Computed electron affinity and minimum direct gap of films with (010) faces

The electron affinity and minimum direct gap in the following table are calculated values. They were obtained with HSE06@PBE in GPAW 26.7.0 for 15 films with (010) faces. The crystal structures were relaxed beforehand with PBE, a different method from the one used for these calculations.

```
crystal          crystal structure                    film  electron affinity (eV)  minimum direct gap (eV)
BaS2(010)                     C2/c                   9.6 Å                     2.3                     2.76
LiPbIO(010)                   C2/m                   4.1 Å                     1.9                     4.08
HfO2(010)                   P2_1/c                  10.4 Å                     1.6                     3.32
ZnSiN2(010)                 Pna2_1                   6.3 Å                     3.4                     4.01
LaBO3(010)                  P2_1/m                   7.7 Å                     1.3                     6.10
TlAgTe(010)                   Pnma                   7.4 Å                     3.6                     1.65
ZnCdHgTe3(010)                Imm2                   6.9 Å                     3.7                     1.82
AlBN2(010)                      Cm                   8.2 Å                     2.4                     3.29
ZrO2(010)                        –  10 Å, O at the surface                     3.2                     5.10
YInB2N4(010)                    Cm                   7.2 Å                     2.9                     2.22
AlGa2N3(010)                  Imm2                  19.1 Å                     3.5                     3.33
Mg3Zn2O5(010)                 Immm                   8.6 Å                     2.5                     4.03
Ga2InN3(010)                  Imm2                  20.0 Å                     5.0                     1.63
BiSI(010)                     Pnma                   6.2 Å                     3.8                     2.40
AlGa2SbAs2(010)                 Cm                   4.2 Å                     3.4                     2.22
```

Of all crystals in the table, Ga2InN3(010) has the largest electron affinity (5.0 eV), and LaBO3(010) has the smallest electron affinity (1.3 eV). As a tendency, a crystal with a larger electron affinity has a smaller minimum direct gap. Not every pair fits. Take ZrO2(010) (electron affinity 3.2 eV, minimum direct gap 5.10 eV) and HfO2(010) (electron affinity 1.6 eV, minimum direct gap 3.32 eV): ZrO2(010) has the larger electron affinity, yet its minimum direct gap is larger. Comparing ZnSiN2(010) with BaS2(010) gives another case of this kind. Of the two, ZnSiN2(010) has the larger electron affinity (3.4 eV, compared with 2.3 eV), yet its minimum direct gap (4.01 eV) is larger than that of BaS2(010) (2.76 eV).